Distance to the site's neighbours and change in volume per atom in point defects in crystals that contain silicon, calculated values

For 10 point defects in crystals that contain silicon, the table gives the distance to the site's neighbours and change in volume per atom as calculated with PET-OMat-S+D3(BJ) using UPET.

| crystal | crystal structure | defect | mean distance to neighbours (Å) | change in volume (%) |
|---|---|---|---|---|
| Ag2HgSiTe2Se2 | C2 | Al-doped, cell of 32 atoms | 2.60 | −0.92 |
| CoSi | P2_13 | Al-doped, cell of 32 atoms | 2.54 | 0.56 |
| ZnCdSi2P4 | I-4 | Hg-doped, cell of 40 atoms | 2.54 | 1.14 |
| FeSi | P2_13 | 12.5% Mn | 2.52 | 0.53 |
| ZnAg2SiO4 | Pc | Cl-doped, cell of 32 atoms | 2.21 | 3.70 |
| SiPbC2 | R3m | Sb-doped, −1% biaxial strain in the (0001) plane, cell of 28 atoms | 2.11 | −0.64 |
| Si5GeN8 | I-4 | In-doped, cell of 28 atoms | 2.09 | 4.71 |
| Si3SnO8 | C2/m | 12.5% N | 1.90 | 1.35 |
| Si3N4 | P6_3/m | O-doped, cell of 28 atoms | 1.80 | −0.09 |
| SiO2 | P3_121 | 16.7% B | 1.46 | −5.53 |

Sorting the table by distance to the site's neighbours leaves the change in volume per atom without a clear pattern. At 2.60 Å, the distance to the site's neighbours of Al-doped Ag2HgSiTe2Se2 is the largest in the table. That of SiO2 with 16.7% B, at 1.46 Å, is the smallest.